### Numerical results for films that contain barium: band gap, ionisation energy and surface energy

This table contains 13 films that contain barium. For each, the band gap, ionisation energy and surface energy were calculated with HSE06 in VASP.

```
crystal,crystal structure,film,band gap (eV),ionisation energy (eV),surface energy (J/m²)
BaMoO4(001),I4_1/a,12.6 Å,5.622,8.0,0.4
BaNiF6(11-20),R-3m,11.0 Å,3.708,10.5,0.2
Ba2Sn3O8(110),C2/m,17.1 Å,3.596,5.9,0.8
Ba2CuP2O8(001),C2/m,19.8 Å,3.559,6.7,0.3
Ba2Cu2O3(100),C2/m,6.5 Å,3.064,4.4,0.5
Ba2SrS3(100),Immm,11.0 Å,2.717,4.3,0.8
BaAgSeF(100),P4/nmm,8.6 Å,2.062,4.2,0.6
BaMg2As2(11-20),P-3m1,8.9 Å,1.909,4.4,0.7
Ba4P2O(110),Cmce,16.2 Å,1.497,2.8,0.5
Ba2HfSe4(100),I4/mmm,12.8 Å,1.404,4.9,0.4
Ba2ZnAsN(010),P2_1/m,8.3 Å,1.343,3.2,0.7
Ba3ZnN2O(110),P4/mmm,14.4 Å,1.285,2.8,0.3
Ba2MgAs2(100),Cmc2_1,9.1 Å,1.043,3.5,0.8
```

The band gap is largest for BaMoO4(001), at 5.622 eV, and smallest for Ba2MgAs2(100), at 1.043 eV. The ionisation energy and the band gap tend to rise together: where the ionisation energy is higher, the band gap is mostly larger as well. The tendency does not hold for Ba2HfSe4(100) compared with Ba2SrS3(100). Although the ionisation energy of Ba2HfSe4(100) is higher, at 4.9 eV against 4.3 eV, its band gap of 1.404 eV is smaller than the 2.717 eV of Ba2SrS3(100). For the 3 crystals that contain arsenic, the mean band gap is 1.432 eV. The remaining entries average 2.851 eV.